**Table of calculated maximum atomic spin moment and degree of spin polarisation near the Fermi level for crystals that contain nitrogen**

Calculations with LDA in SIESTA were carried out for 9 crystals that contain nitrogen. The table gives the resulting maximum atomic spin moment and degree of spin polarisation near the Fermi level. The atomic positions and cell parameters were fixed at the result of a preceding relaxation with PBE.

```
crystal,max. spin moment of an atom (μB),degree of spin polarisation (%)
ZrHfCrN3 (P3m1),1.97,1
Ti4CrN5 (R-3m),2.05,3
V2CrN3 (Immm),1.82,10
ZrTiCrN3 (P3m1),2.17,11
TiCrMoN3 (P3m1),2.22,13
Ta2CrN3 (Immm),2.40,39
VBiN2F2 (Cmmm),0.98,44
VNCl (Cmmm),0.77,52
Mn2In2N3Cl3 (P-6m2),3.90,70
```

The maximum atomic spin moment ranges from 0.77 μB for VNCl to 3.90 μB for Mn2In2N3Cl3. No clear relation between the degree of spin polarisation near the Fermi level and the maximum atomic spin moment can be seen in this table. Averaged over the 3 crystals that contain vanadium, the maximum atomic spin moment is 1.19 μB. For the others, the average is 2.45 μB.